Poisson's ratio, mean nearest-neighbour distance and elastic constant C44 across crystals that contain ruthenium

For 7 crystals that contain ruthenium, the Poisson's ratio, mean nearest-neighbour distance and elastic constant C44 given below were calculated at the r2SCAN level using VASP. The values of mean atomic mass derive from the composition, not from the calculations.

\begin{tabular}{lrrrrr}
\hline
crystal & structure & Poisson's ratio & mean nearest-neighbour distance (Å) & mean atomic mass (u) & C44 (GPa) \\
\hline
NiRuSi & half-Heusler & 0.485 & 2.3691 & 62.62 & 3.9 \\
TiAlRu2 & Heusler & 0.307 & 2.6226 & 69.25 & 99.1 \\
VRu & CsCl type & 0.355 & 2.5889 & 76.01 & 103.3 \\
MnRu2Sn & Heusler & 0.283 & 2.6861 & 93.95 & 124.7 \\
TiTaRu2 & Heusler & 0.345 & 2.6983 & 107.74 & 94.8 \\
HfRu2Sn & Heusler & 0.266 & 2.7710 & 124.83 & 120.5 \\
LuRu & CsCl type & 0.318 & 2.8759 & 138.02 & 46.7 \\
\hline
\end{tabular}

Of all entries, the elastic constant C44 is highest for MnRu2Sn, at 124.7 GPa, and lowest for NiRuSi, at 3.9 GPa. Elastic constant C44 and Poisson's ratio broadly run against each other in this set, with a higher elastic constant C44 usually matched by a lower Poisson's ratio. VRu and LuRu run against this tendency. The elastic constant C44 of VRu is higher (103.3 GPa against 46.7 GPa), yet its Poisson's ratio is higher (0.355 against 0.318). Averaged over the 4 crystals that have the Heusler structure, the elastic constant C44 is 109.8 GPa. For the remaining crystals the mean is 51.3 GPa.